### The maximum atomic spin moment, volume per atom and band gap on the k-point mesh of crystals that contain fluorine

For 16 crystals that contain fluorine, we calculated the maximum atomic spin moment, volume per atom and band gap on the k-point mesh with PBE+U in VASP 6.6.1, and the results are listed in the table. A gap below 0.1 eV counts as zero.

```
crystal                max. spin moment of an atom (μB)  volume per atom (Å³)  gap on the k-point mesh (eV)
VMn3O4F3 (R3)                                      4.61                  21.1                          2.17
Cs2RbVF7 (P4/mbm)                                  0.98                  20.9                          1.99
Cs2MnFeF8 (P2_1/c)                                 4.41                  17.5                          2.00
VTl2AgF6 (R-3m)                                    1.89                  17.3                          2.32
RbMnGaF6 (Imma)                                    4.67                  16.6                          3.10
Cs3FeNi2F9 (P6_3/mmc)                              3.78                  16.3                          3.94
RbNiPtF5 (Imma)                                    1.83                  16.0                          0.47
Cs2NiCuF6 (P4/mmm)                                 1.85                  15.4                          0.00
Rb3ZnCo2F9 (Cm)                                    2.78                  15.3                          3.34
MnAg2F5 (C2/c)                                     3.88                  14.9                          1.44
Rb3MnCu2F9 (P4/mmm)                                4.57                  14.8                          0.00
NaMn2PbF9 (C2/c)                                   3.88                  14.2                          1.07
Na3Fe2F7 (I4/mmm)                                  3.76                  14.1                          2.63
NbNiO2F2 (C2/c)                                    1.01                  13.3                          0.65
CaZnNiF6 (P-31c)                                   1.84                  13.3                          5.12
CrCoAgF6 (P-31c)                                   2.95                  13.0                          2.27
```

The largest maximum atomic spin moment in the table belongs to RbMnGaF6, at 4.67 μB, and the smallest to Cs2RbVF7, at 0.98 μB. If you look for a link between maximum atomic spin moment and volume per atom in these data, you will not find a clear one.

The maximum atomic spin moment hardly differs between VMn3O4F3 (4.61 μB) and RbMnGaF6 (4.67 μB). The volume per atom, on the other hand, does: 21.1 Å³ against 16.6 Å³. The mean maximum atomic spin moment is 4.34 μB for the 6 crystals that contain manganese and 2.27 μB for all the others.